Calculations were carried out with GPAW 26.7.0 at the PBE level for 13 crystals of space group P2 that contain oxygen. The lattice parameter b and lattice parameter a obtained are listed below.

<table>
<tr><th>crystal</th><th>b (Å)</th><th>a (Å)</th></tr>
<tr><td>TiSiO4</td><td>5.398</td><td>5.9024</td></tr>
<tr><td>SnSiO4</td><td>5.149</td><td>5.8556</td></tr>
<tr><td>HfSiSnO6</td><td>6.371</td><td>5.6399</td></tr>
<tr><td>Na6BiSbO8</td><td>6.730</td><td>5.6290</td></tr>
<tr><td>ZrHfTi2O8</td><td>5.531</td><td>5.5183</td></tr>
<tr><td>ZrHfGe2O8</td><td>5.507</td><td>5.4830</td></tr>
<tr><td>SiGeSnO6</td><td>6.054</td><td>5.4199</td></tr>
<tr><td>HfSiGeO6</td><td>6.173</td><td>5.3872</td></tr>
<tr><td>Y2TaSbO8</td><td>5.593</td><td>5.1537</td></tr>
<tr><td>GePbCO6</td><td>5.646</td><td>4.8406</td></tr>
<tr><td>Co2WMoO8</td><td>5.714</td><td>4.6483</td></tr>
<tr><td>SiGe2PbO8</td><td>5.494</td><td>4.5293</td></tr>
<tr><td>SiGe3O8</td><td>5.335</td><td>4.3134</td></tr>
</table>

From the values obtained, no clear connection between the lattice parameter b and the lattice parameter a is found. The 3 crystals that contain tin have a mean lattice parameter a of 5.6385 Å, while the mean for the others is 5.1405 Å.